Films with (100) faces: computed surface energy and mean nearest-neighbour distance

For 9 films with (100) faces, the surface energy and mean nearest-neighbour distance were calculated with PET-OMAD-S using UPET, and the results are collected in the following table.

| crystal | crystal structure | film | surface energy (J/m²) | mean nearest-neighbour distance (Å) |
|---|---|---|---|---|
| LaCu2Si2(100) | I4/mmm | 4.1 Å | 1.39 | 2.46 |
| CuAsS(100) | Pnma | 11.4 Å | 0.42 | 2.24 |
| SnO2(100) | P4_2/mnm | 4.8 Å | 1.28 | 2.01 |
| NbAsP(100) | C2/m | 7.9 Å | 2.20 | 2.43 |
| InAg2IN2(100) | I-4m2 | 6.4 Å | 0.61 | 2.28 |
| SiO2(100) | C222_1 | 4.4 Å | 0.55 | 1.63 |
| TiTaSi4(100) | C2/m | 13.6 Å | 1.45 | 2.52 |
| HfVSi(100) | P4/nmm | 5.4 Å | 2.62 | 2.55 |
| HfTiO4(100) | C2/m | 15.0 Å | 1.25 | 1.96 |

- In most cases, a crystal with a higher surface energy also has a larger mean nearest-neighbour distance.
- For SnO2(100) and InAg2IN2(100) the tendency does not hold. With 1.28 J/m², the surface energy of SnO2(100) is higher than the 0.61 J/m² of InAg2IN2(100), yet its mean nearest-neighbour distance, 2.01 Å, is smaller than 2.28 Å.
- The mean nearest-neighbour distance spans from 1.63 Å for SiO2(100) up to 2.55 Å for HfVSi(100).